Formation energy, density, longitudinal speed of sound and volume per atom of crystals of four elements

Calculated formation energy, density, longitudinal speed of sound and volume per atom of 11 crystals of four elements (PET-MAD-S 1.6, UPET 0.3.1).

\begin{tabular}{lrrrrr}
\hline
crystal & structure & formation energy (eV/atom) & density (g/cm³) & longitudinal speed of sound (km/s) & volume per atom (Å³) \\
\hline
Na3LiGa4S8 & P-4 & -1.160 & 2.84 & 4.388 & 22.350 \\
YAl4GaN6 & Cm & -1.405 & 4.14 & 8.447 & 11.715 \\
CaZnSnSe4 & Aem2 & -0.994 & 4.52 & 3.298 & 28.329 \\
In2Ag2SeS3 & C2 & -0.575 & 5.08 & 3.582 & 25.347 \\
Be2SiSnSb4 & I-4 & 0.014 & 5.16 & 4.455 & 26.210 \\
In4SbAs2P & P-42m & -0.314 & 5.41 & 3.982 & 29.240 \\
HfTi2TaSi8 & Pm & -0.496 & 6.39 & 6.510 & 14.731 \\
HfTiPC & P3m1 & -1.009 & 8.06 & 5.910 & 13.880 \\
HfNb2VN4 & P-6m2 & -1.418 & 9.44 & 7.265 & 10.361 \\
NbW2SiGe5 & Cm & -0.051 & 10.38 & 5.789 & 15.141 \\
CuAgAuSn & P3m1 & 0.194 & 11.18 & 3.008 & 18.089 \\
\hline
\end{tabular}

On the whole, the longitudinal speed of sound is lower where the volume per atom is larger. Be2SiSnSb4 is an exception: its volume per atom is larger than that of CuAgAuSn (26.210 Å³ against 18.089 Å³), yet its longitudinal speed of sound is higher (4.455 km/s against 3.008 km/s). The highest longitudinal speed of sound belongs to YAl4GaN6, at 8.447 km/s. The lowest longitudinal speed of sound belongs to CuAgAuSn, at 3.008 km/s. The 3 crystals that contain tin have a mean longitudinal speed of sound of 3.587 km/s, the others one of 5.734 km/s.